### Survey of iodine-doped crystals: change in volume per atom, distance to the site's neighbours and substitution energy

This table gives calculated change in volume per atom, distance to the site's neighbours and substitution energy for 8 iodine-doped crystals. The method is r2SCAN, and the program is VASP.

```
crystal     crystal structure                     defect  change in volume (%)  mean distance to neighbours (Å)  substitution energy (eV)
MgZn5Te3S3               P3m1  I-doped, cell of 36 atoms                  3.49                           2.8890                      1.75
RuTe2                    Pa-3  I-doped, cell of 24 atoms                  0.30                           2.7768                      0.95
BaBr2                    Pnma  I-doped, cell of 24 atoms                  1.31                           3.5577                      0.59
Hf2S                 P6_3/mmc  I-doped, cell of 24 atoms                  2.59                           2.8106                      4.12
Hg2SeS                   P3m1  I-doped, cell of 36 atoms                  2.29                           3.0885                      0.10
AgBiTe2                  R-3m  I-doped, cell of 28 atoms                  0.88                           3.2433                     -0.03
RhTe2                    Pa-3  I-doped, cell of 24 atoms                  0.82                           2.8809                      0.67
CdHg2Te3                 P3m1  I-doped, cell of 24 atoms                  2.65                           3.1915                      0.18
```

Of all entries, I-doped Hf2S shows the highest substitution energy and I-doped AgBiTe2 the lowest substitution energy. As a rule, though not without exceptions, a larger distance to the site's neighbours goes with a lower substitution energy in this table. Compare I-doped BaBr2 with I-doped Hg2SeS: a larger distance to the site's neighbours for I-doped BaBr2 (3.5577 Å against 3.0885 Å) comes with a higher substitution energy (0.59 eV against 0.10 eV). Averaged over the 3 crystals that contain sulfur, the substitution energy is 1.99 eV. For the remaining crystals it is 0.47 eV.